Here are 13 crystals that contain sulfur. Their maximum zone-centre phonon frequency without LO shift, density and minimum optical phonon frequency were calculated with PBE in the unnamed code.

| crystal | structure | max. phonon at Γ, no LO shift (cm⁻¹) | density (g/cm³) | min. optical phonon at Γ (cm⁻¹) |
|---|---|---|---|---|
| Hg5Te2S3 | R3m | 249.0 | 7.3 | 13.55 |
| ZrTi3S8 | Cmmm | 385.3 | 3.3 | 19.62 |
| HfSnS4 | Imma | 321.0 | 4.9 | 28.17 |
| HfTiS4 | P-4m2 | 374.5 | 5.0 | −117.90 |
| Cu2ZnSnS4 | I-4 | 321.2 | 4.5 | 75.03 |
| Be3HgSeS3 | P3m1 | 616.6 | 4.7 | 39.20 |
| Al2CS | R3m | 717.6 | 2.6 | 147.51 |
| Cd6TeSe4S | P3m1 | 259.4 | 5.3 | 19.07 |
| GaCuS2 | P3m1 | 361.6 | 4.2 | 61.00 |
| AlCuSeS | R3m | 504.7 | 4.0 | 55.20 |
| Ti4SeS7 | R3m | 370.1 | 3.4 | 38.42 |
| KLiAu2S2 | Amm2 | 321.9 | 5.2 | −177.73 |
| La4NiS6O | P6_3mc | 361.3 | 5.2 | 12.86 |

Crystals with a higher density mostly have a lower maximum zone-centre phonon frequency without LO shift. An exception: Be3HgSeS3 has a higher density than Ti4SeS7 (4.7 g/cm³, 3.4 g/cm³), and still its maximum zone-centre phonon frequency without LO shift is higher (616.6 cm⁻¹, 370.1 cm⁻¹). Hg5Te2S3 tops the table in density with 7.3 g/cm³, while Al2CS sits at the bottom with 2.6 g/cm³.

PBE tends to overestimate volumes slightly, so the densities here are likely slightly low. Where the table lists a negative frequency, read it as imaginary. The structure is then not stable in this form. Whether every crystal here can actually be made is not something these calculations tell you. Some are purely hypothetical.